# Films with (11-20) faces compared by surface energy and band gap

The table below lists the surface energy and band gap of 7 films with (11-20) faces. All values were calculated with PBE in Quantum ESPRESSO 7.5.

```json
[
  {"crystal": "Mg2BeCd2Te5(11-20)", "crystal structure": "R3m", "film": "4.5 Å", "surface energy (J/m²)": 0.172, "band gap (eV)": 2.5},
  {"crystal": "ZnCd3HgTe5(11-20)", "crystal structure": "R3m", "film": "4.6 Å", "surface energy (J/m²)": 0.137, "band gap (eV)": 1.8},
  {"crystal": "Cd2AgAuSb2(11-20)", "crystal structure": "R3m", "film": "4.7 Å", "surface energy (J/m²)": 0.265, "band gap (eV)": 1.2},
  {"crystal": "AlGaSbP(11-20)", "crystal structure": "P3m1", "film": "8.3 Å", "surface energy (J/m²)": 0.377, "band gap (eV)": 1.2},
  {"crystal": "ZrTi3N4(11-20)", "crystal structure": "R-3m", "film": "6.1 Å", "surface energy (J/m²)": 2.556, "band gap (eV)": 0.0},
  {"crystal": "MoN(11-20)", "crystal structure": "WC type", "film": "10.1 Å", "surface energy (J/m²)": 1.852, "band gap (eV)": 0.0},
  {"crystal": "VNiF(11-20)", "crystal structure": "R3m", "film": "5.2 Å", "surface energy (J/m²)": 1.178, "band gap (eV)": 0.0}
]
```

The highest surface energy belongs to ZrTi3N4(11-20) (2.556 J/m²), and the lowest to ZnCd3HgTe5(11-20) (0.137 J/m²). Crystals with a larger band gap mostly have a lower surface energy. Mg2BeCd2Te5(11-20) and ZnCd3HgTe5(11-20) go against this. With 2.5 eV, Mg2BeCd2Te5(11-20) has the larger band gap (for ZnCd3HgTe5(11-20) it is 1.8 eV), but the surface energy of Mg2BeCd2Te5(11-20), 0.172 J/m², is higher than that of ZnCd3HgTe5(11-20), 0.137 J/m².